**Table of volume per atom and net spin moment per atom for crystals that contain europium**

The following data cover 9 crystals that contain europium. Their volume per atom and net spin moment per atom were calculated with PBE+U, using VASP. Unlike the other values, the mean atomic mass is fixed by the formula and was not calculated.

| crystal | structure | mean atomic mass (u) | volume per atom (Å³) | net moment per atom (μB) |
|---|---|---|---|---|
| Li2EuSi6O14 | C2 | 24 | 11.57 | 0.3 |
| EuMn2C2 | Fddd | 57 | 12.18 | 1.0 |
| EuCdO2 | P6_322 | 74 | 18.69 | 1.7 |
| Eu3AlP3 | Cmce | 82 | 26.09 | 3.0 |
| EuZnGa3 | Pm-3m | 85 | 20.66 | 0.5 |
| EuMn6Sn6 | P6/mmm | 92 | 18.25 | 0.5 |
| EuHgO2 | P6_322 | 96 | 19.13 | 1.7 |
| Eu2Ag2Pb | P4_2/mnm | 145 | 29.21 | 2.9 |
| EuCr4Tl8 | I4/mmm | 153 | 24.91 | 0.0 |

The values of volume per atom span the interval between Li2EuSi6O14, with 11.57 Å³, and Eu2Ag2Pb, with 29.21 Å³. Crystals with a higher mean atomic mass tend to have a larger volume per atom as well. One departure from the tendency involves EuHgO2 and Eu3AlP3. Although EuHgO2 has the higher mean atomic mass of the two, at 96 u against 82 u, its volume per atom of 19.13 Å³ is smaller than the 26.09 Å³ of Eu3AlP3.